## Calculated energy above the bulk and band gap of single layers

Calculations with rev-vdW-DF2 in CP2K 2026.2 gave the energy above the bulk and band gap of 9 single layers, which are listed here.

```
crystal   energy above the bulk (J/m²)  band gap (eV)
GeS                              0.583            1.7
WSe2                             0.373            1.6
ZrHfO4                           0.290            4.5
ZrHfS4                           0.412            1.1
ZrBr                             0.312            0.0
SnTeS                            0.371            0.0
NbWTe2S2                         0.487            0.0
BN                               0.357            4.7
ZrHfSe4                          0.348            0.5
```

No consistent relation between the energy above the bulk and the band gap is apparent here. Crystals that contain sulfur, 4 in number, average an energy above the bulk of 0.463 J/m². The rest average 0.336 J/m². GeS shows the highest energy above the bulk, 0.583 J/m², while ZrHfO4 shows the lowest energy above the bulk, 0.290 J/m².